# The ionisation energy, electron affinity and minimum direct gap of films with (110) faces

In the following table, 15 films with (110) faces are compared by their ionisation energy, electron affinity and minimum direct gap, each value calculated with HSE06@PBE in GPAW. Structural relaxation had already been done with PBEsol, and the calculations use those structures.

\begin{tabular}{lrrrrr}
\hline
crystal & crystal structure & film & ionisation energy (eV) & electron affinity (eV) & minimum direct gap (eV) \\
\hline
AlP(110) & zinc blende & 5.8 Å & 6.05 & 4.985 & 1.3 \\
ZnTe(110) & zinc blende & 10.7 Å & 5.63 & 3.073 & 2.6 \\
GaAlN2(110) & P4/mmm & 10.4 Å & 5.10 & 3.254 & 2.6 \\
C(110) & diamond & 20.1 Å, H-capped & 3.50 & 0.835 & 2.7 \\
LiCl(110) & rock salt & 9.0 Å & 7.59 & 1.322 & 6.3 \\
AlGaO3(110) & C2/m & 8.7 Å & 8.07 & 3.681 & 4.4 \\
Cs2SnCl6(110) & Fm-3m & 3.7 Å & 8.04 & 3.498 & 4.5 \\
Li2S(110) & antifluorite & 16.0 Å & 6.10 & 1.657 & 4.4 \\
PbSe(110) & – & 9 Å, Pb at the surface & 5.10 & 3.500 & 1.6 \\
RbInS2(110) & I-42d & 10.4 Å & 5.89 & 2.773 & 3.1 \\
Cs2RbI3(110) & I4/mmm & 7.5 Å & 6.15 & 1.298 & 4.9 \\
GaN(110) & zinc blende & 15.9 Å & 6.63 & 3.819 & 2.8 \\
InAlN2(110) & I-42d & 5.0 Å & 5.90 & 4.135 & 1.8 \\
YNbO4(110) & C2/c & 9.5 Å & 6.47 & 1.109 & 5.4 \\
AgCl(110) & rock salt & 15.4 Å & 6.64 & 4.232 & 2.4 \\
\hline
\end{tabular}

A tendency can be seen for the electron affinity to be smaller in crystals whose minimum direct gap is larger. An exception to the tendency is found in Cs2SnCl6(110) and C(110), where the minimum direct gap is larger for Cs2SnCl6(110) (4.5 eV versus 2.7 eV) while the electron affinity of Cs2SnCl6(110) is larger (3.498 eV versus 0.835 eV). Among these crystals, the largest minimum direct gap belongs to LiCl(110) (6.3 eV) and the smallest minimum direct gap to AlP(110) (1.3 eV).